The table below lists the density of states near the Fermi level and maximum atomic spin moment of 9 crystals that contain iron, all calculated with AM05 in SIESTA. Relaxed structures were taken from a prior step with PBEsol.

```
crystal   structure  DOS within 0.2 eV of the Fermi level (states/eV per atom)  max. spin moment of an atom (μB)
FePt      CsCl type                                                        1.5                               3.0
FeAs       P6_3/mmc                                                        1.4                               1.6
Fe3Ni2         C2/m                                                        1.1                               2.5
FeCo3          C2/c                                                        1.0                               2.4
FeCo2Ni      I4/mmm                                                        1.0                               2.4
FeAs      NiAs type                                                        1.0                               0.9
FeCo2Pt        Pmm2                                                        0.9                               2.7
FeNi3B2        Fmm2                                                        0.8                               1.7
Fe3Co4Pt     P4/mmm                                                        0.8                               2.7
```

Taken on their own, the 4 crystals that contain cobalt give a mean density of states near the Fermi level of 0.9 states/eV per atom, against 1.2 states/eV per atom for the rest. As far as this table shows, the maximum atomic spin moment cannot be told from the density of states near the Fermi level.